# Results for crystals of space group C2/m: mean nearest-neighbour distance, density of states near the Fermi level and density

We calculated mean nearest-neighbour distance, density of states near the Fermi level and density for 17 crystals of space group C2/m. The runs used WC in SIESTA. Results are in the table. The calculations do not give the mean atomic mass. The formula fixes it.

```
crystal	mean atomic mass (u)	mean nearest-neighbour distance (Å)	DOS within 0.2 eV of the Fermi level (states/eV per atom)	density (g/cm³)
Cu5Pt	85.5	2.509	0.3	11.753
Ta3Nb2C5	78.9	2.220	0.3	11.809
W6Mo	171.3	2.733	0.5	18.052
Ni3Sn2Bi2	118.8	2.643	0.5	10.252
Al3Ag	47.2	2.828	0.4	4.768
TiO	31.9	2.025	0.4	5.033
In2AgAu3	154.7	2.819	0.3	13.562
CaZnAg	71.1	2.766	0.6	5.588
Nb5Ag3	98.5	2.648	0.9	9.364
BiAs6	94.1	2.747	0.5	7.067
MgCuS2	38.0	2.381	0.4	3.705
CdCuS2	60.0	2.385	0.4	5.406
In2Au3Bi	171.6	2.920	0.4	12.993
TiVN2	31.7	2.022	0.4	5.837
Ti2Ta3C5	69.9	2.179	0.3	10.887
BiP6	56.4	2.372	0.4	4.982
Ta5Ag3	153.5	2.690	0.8	14.616
```

Sorting by density roughly sorts by mean atomic mass too. A higher density mostly means a higher mean atomic mass. TiVN2 and BiP6 go against this. TiVN2 has the higher density (5.837 g/cm³ against 4.982 g/cm³), yet its mean atomic mass is lower: 31.7 u against 56.4 u. BiP6 has the heavier atoms but is still the less dense of the two. Its atoms take up more room: 18.80 Å³ per atom against 9.02 Å³ for TiVN2. Density is mean atomic mass over volume per atom, so this accounts for the difference.